## Aluminium vacancies in crystals that contain phosphorus: calculated maximum shift of a host atom and outward shift of the neighbours

In the following table you will find 11 aluminium vacancies in crystals that contain phosphorus together with their maximum shift of a host atom and outward shift of the neighbours. All of these numbers were calculated with PET-OMat-S in UPET.

```
crystal      crystal structure                                                               defect  max. shift of a host atom (Å)  mean outward shift of neighbours (Å)
AlBP2                      R3m                                         Al vacancy, cell of 27 atoms                            0.5                                 −0.32
Al4Sb3P                  P-42m  Al vacancy, −1% biaxial strain in the (001) plane, cell of 31 atoms                            0.4                                 −0.31
Al5BP2N4                  P3m1                           Al vacancy (site 3 of 5), cell of 35 atoms                            2.1                                 −0.17
Al3Ga2As3P2                 Cm                           Al vacancy (site 2 of 3), cell of 29 atoms                            0.2                                 −0.16
Al5As4P                    I-4                          Al vacancy (next to 4 As), cell of 29 atoms                            0.1                                 −0.13
Al3Ga2InP6                  Cm                           Al vacancy (site 3 of 3), cell of 23 atoms                            0.4                                 −0.08
Al4GaP5                    I-4                                         Al vacancy, cell of 29 atoms                            0.1                                 −0.07
Al5InP6                   C222                           Al vacancy (site 3 of 3), cell of 23 atoms                            0.1                                 −0.04
Al3InP4                   Amm2                           Al vacancy (site 2 of 2), cell of 31 atoms                            0.1                                  0.03
Al6PN5                      Cm                           Al vacancy (site 2 of 6), cell of 35 atoms                            0.6                                  0.21
Al3GaAs2P2                Pmm2                           Al vacancy (site 2 of 3), cell of 31 atoms                            0.8                                  0.27
```

Knowing the maximum shift of a host atom of a crystal in this table tells me little about its outward shift of the neighbours.